Single layers that contain selenium: density of states near the Fermi level and work function

Below are the density of states near the Fermi level and work function of 14 single layers that contain selenium. Each value was computed with r2SCAN+rVV10 in VASP. Before these calculations, the structures had been relaxed with a different method, PBE+D3(BJ).

```
crystal     DOS within 0.2 eV of the Fermi level (states/eV per atom)  work function (eV)
HfTeSe                                                          0.117                 4.9
NbWSe2S2                                                        0.591                 5.8
TiSnSe2S2                                                       0.167                 6.1
TiSn2Se6                                                        0.163                 5.8
TaSn3Se8                                                        0.144                 5.4
GaSbTeSe2                                                       0.280                 5.4
ReMoSe4                                                         0.407                 4.5
VSnSe4                                                          0.395                 5.8
TaWSe4                                                          0.510                 5.5
TiSe2                                                           0.250                 5.4
NbMoSe4                                                         0.602                 5.7
TiSnSe4                                                         0.195                 5.9
Hf4Te4SeS3                                                      0.130                 4.7
HfTiTe2Se2                                                      0.243                 5.0
```

Knowing the density of states near the Fermi level of a crystal in this table does not allow a useful estimate of its work function. TiSnSe2S2 has the largest work function in the table (6.1 eV). The smallest work function is found for ReMoSe4 (4.5 eV). The 3 crystals that contain hafnium have a mean work function of 4.9 eV. For the others the mean is 5.6 eV.